This table gives the volume per atom and density of 10 crystals of space group Pmn2_1. Every value was computed with r2SCAN using VASP.

```
crystal,volume per atom (Å³),density (g/cm³)
NiPtGe,14.1,12.780
PdPtSi2,14.9,9.934
HfTi3N2,13.1,7.415
NiRuGe2,14.1,8.981
Si3Ge,20.7,3.148
Ni4SiGe3,12.9,7.712
LiYTi2O6,10.8,4.434
AlCuS2,18.5,3.472
YTi2CuO6,11.0,5.190
VWO5,12.9,5.791
```

- Sorted by volume per atom, the crystals fall in no recognizable order of density.
- Dividing mean atomic mass by volume per atom gives density. The factor 1.6605 converts u per Å³ into g/cm³.
- Si3Ge has the largest volume per atom in the table, at 20.7 Å³, and LiYTi2O6 the smallest, at 10.8 Å³.